### Mean nearest-neighbour distance and formation energy for a set of crystals of space group Pmn2_1

For 12 crystals of space group Pmn2_1, the mean nearest-neighbour distance and formation energy were calculated with MACE-MPA-0 using MACE, and the results are collected in the table below.

| crystal | mean nearest-neighbour distance (Å) | formation energy (eV/atom) |
|---|---|---|
| TiRuSi2 | 2.47 | -0.60 |
| CaMgB8 | 1.86 | -0.14 |
| SrMgB8 | 1.88 | -0.05 |
| AlNiPdBi | 2.58 | -0.36 |
| TiNiSi2 | 2.43 | -0.57 |
| CoSbS | 2.36 | -0.35 |
| BaMgB8 | 1.89 | 0.02 |
| Fe3CoB4 | 1.96 | -0.38 |
| MnFeB2 | 1.94 | -0.46 |
| PtIrSiGe | 2.46 | -0.57 |
| NiRuSi2 | 2.36 | -0.59 |
| Cs2InAuBr6 | 2.85 | -1.20 |

The formation energy ranges from -1.20 eV/atom for Cs2InAuBr6 to 0.02 eV/atom for BaMgB8. On the whole, the mean nearest-neighbour distance is smaller where the formation energy is higher. The tendency does not hold for AlNiPdBi and NiRuSi2. The formation energy is -0.36 eV/atom for AlNiPdBi and -0.59 eV/atom for NiRuSi2, but the mean nearest-neighbour distance of AlNiPdBi, 2.58 Å, is larger than the 2.36 Å of NiRuSi2. In the sequence CaMgB8 -0.14 eV/atom, SrMgB8 -0.05 eV/atom, BaMgB8 0.02 eV/atom, where only one element changes down a group, each step brings a rise in the formation energy.